The Debye temperature and mean nearest-neighbour distance given here for 8 crystals that contain arsenic are computed values. They come from LDA calculations carried out with SIESTA.

```
crystal     structure  elastic Debye temperature (K)  mean nearest-neighbour distance (Å)
B2SbAs          P-4m2                            552                                2.139
Mg2SiGeAs4        I-4                            302                                2.428
RuAs2            Pnnm                            486                                2.434
MgCdGe2As4        I-4                            269                                2.483
ZnSnAs2         P-4m2                            273                                2.486
Mg2AsBr           R3m                            193                                2.555
In2SbAs         P-4m2                            218                                2.687
GaInAs2        P4/mmm                            266                                2.742
```

Crystals with a larger mean nearest-neighbour distance tend to have a lower Debye temperature. The trend is not strict. An example against the trend is GaInAs2. Its mean nearest-neighbour distance of 2.742 Å exceeds the 2.555 Å of Mg2AsBr. Its Debye temperature of 266 K is nonetheless higher than that of Mg2AsBr, which is 193 K.

Of all crystals listed, GaInAs2 has the largest mean nearest-neighbour distance (2.742 Å). B2SbAs has the smallest mean nearest-neighbour distance (2.139 Å). In mean nearest-neighbour distance, Mg2SiGeAs4 and RuAs2 are almost the same, with 2.428 Å and 2.434 Å. In Debye temperature, they differ markedly, with 302 K and 486 K.